The table below collects the maximum shift of a host atom and outward shift of the neighbours for 19 point defects in crystals that contain zirconium, computed with PBE+D3(BJ) in the unnamed code.

```
crystal       crystal structure                                               defect  max. shift of a host atom (Å)  mean outward shift of neighbours (Å)
ZrHf3Se3S5                   Cm           Se vacancy (site 2 of 3), cell of 23 atoms                          0.071                                  0.03
ZrHf4Ti3S16               P-3m1           Hf vacancy (site 2 of 2), cell of 23 atoms                          0.035                                 -0.02
ZrHfTe2Se2                 P3m1                  Te-on-Zr antisite, cell of 24 atoms                          0.148                                  0.08
ZrTiSe4                    P2/m                  Zr-on-Ti antisite, cell of 24 atoms                          0.099                                  0.09
ZrHfTe2S2                  P3m1                         Hf vacancy, cell of 23 atoms                          0.364                                 -0.06
Zr2TeS3                    P3m1           Zr vacancy (3-fold site), cell of 23 atoms                          0.306                                 -0.08
Zr2Sn2Se5S3                  Cm  Zr vacancy (next to 2 S and 4 Se), cell of 23 atoms                          1.263                                 -0.16
ZrTiTeSe3                    Pm                  Zr-on-Ti antisite, cell of 24 atoms                          0.104                                  0.09
ZrSe3                    P2_1/m                         Zr vacancy, cell of 31 atoms                          0.456                                 -0.01
ZrSe2                 CdI2 type                         Zr vacancy, cell of 23 atoms                          0.539                                  0.02
ZrTeSe                     P3m1                         Te vacancy, cell of 26 atoms                          0.277                                  0.27
ZrMoS4                    P-6m2                   S-on-Mo antisite, cell of 54 atoms                          0.204                                  0.12
Zr3TiSe7S                  P3m1           Zr vacancy (site 2 of 3), cell of 35 atoms                          0.134                                 -0.10
ZrHfSn4Se4S8                 Cm           Se vacancy (site 2 of 4), cell of 35 atoms                          0.115                                  0.07
Zr3Se4S2                  P-3m1                   Se-on-S antisite, cell of 36 atoms                          0.041                                  0.03
ZrHf2Se6                    R-3                         Hf vacancy, cell of 35 atoms                          0.072                                 -0.01
ZrSeS                      P3m1     S-on-Se antisite (site 1 of 3), cell of 36 atoms                          0.028                                 -0.03
Zr2Hf3Se10                P-3m1                         Zr vacancy, cell of 44 atoms                          0.142                                 -0.14
ZrTi2Se5S                  P3m1                          S vacancy, cell of 35 atoms                          0.038                                  0.02
```

Nothing in the table has a maximum shift of a host atom above that of the Zr vacancy in Zr2Sn2Se5S3, 1.263 Å, or below that of the S-on-Se antisite in ZrSeS, 0.028 Å. As for maximum shift of a host atom and outward shift of the neighbours, I can't see a clear link between them in these numbers.